Data set on crystals that contain oxygen: density and effective hole mass

In the table, 8 crystals that contain oxygen are listed together with their density and effective hole mass, obtained from PBE+D3(BJ) calculations performed in GPAW. Unlike the other columns, the mean atomic mass is obtained directly from the composition.

| crystal | structure | mean atomic mass (u) | density (g/cm³) | hole mass (mₑ) |
|---|---|---|---|---|
| HgO | P3_121 | 108.3 | 10.69 | 1.677 |
| BaO | rock salt | 76.7 | 5.94 | 1.029 |
| HgO | Pnma | 108.3 | 10.69 | 1.264 |
| CeSeO | half-Heusler | 78.4 | 6.34 | 1.212 |
| LuAlO3 | P6_3/mmc | 50.0 | 7.24 | 1.203 |
| MgO | wurtzite | 20.2 | 2.82 | 1.016 |
| PbO | Pbcm | 111.6 | 9.55 | 2.232 |
| YAlO3 | P3m1 | 32.8 | 4.52 | 1.325 |

A broad positive relation between mean atomic mass and effective hole mass is observed: a higher mean atomic mass mostly goes with a larger effective hole mass. This does not hold for BaO compared with YAlO3. With a higher mean atomic mass, 76.7 u versus 32.8 u, BaO nonetheless has a smaller effective hole mass, 1.029 mₑ versus 1.325 mₑ.